**A table of density and volume per atom for crystals that contain indium**

We calculated the density and volume per atom of 15 crystals that contain indium with revPBE, using GPAW 26.7.0, and collected the results in the table below. Mean atomic masses were taken from the formulas rather than calculated.

```
crystal               density (g/cm³)  mean atomic mass (u)  volume per atom (Å³)
AlGa2InO6 (R3)                   5.87                  37.7                  10.7
InAlN2 (R-3m)                    6.49                  42.5                  10.9
YSc2InN4 (P4mm)                  5.61                  43.7                  12.9
InAlN2 (R3m)                     5.24                  42.5                  13.5
AlGaIn2N4 (Pm)                   5.78                  47.8                  13.7
In2O3 (C2/m)                     6.58                  55.5                  14.0
InRh (CsCl type)                10.46                 108.9                  17.3
In2Pt (antifluorite)            10.25                 141.6                  22.9
ZnIn4HgS8 (F-43m)                4.93                  70.1                  23.6
Y3InC (Pm-3m)                    5.41                  78.7                  24.2
Al2InAs3 (P3m1)                  4.21                  65.6                  25.9
GaIn2AsP2 (Cm)                   4.64                  72.7                  26.0
InP (zinc blende)                4.50                  72.9                  26.9
InCuTe2 (P-4m2)                  5.62                 108.4                  32.0
InAlSb2 (R3m)                    4.75                  96.3                  33.6
```

There is a clear tendency here. Where the mean atomic mass is higher, the volume per atom is usually larger too. InRh and GaIn2AsP2 go against this. InRh has the higher mean atomic mass (108.9 u against 72.7 u), yet its volume per atom is smaller (17.3 Å³ against 26.0 Å³). Crystals that contain nitrogen (4 of them) average 12.8 Å³ in volume per atom, against 23.4 Å³ for the remainder. As a rule, revPBE overestimates volumes slightly and so underestimates densities slightly.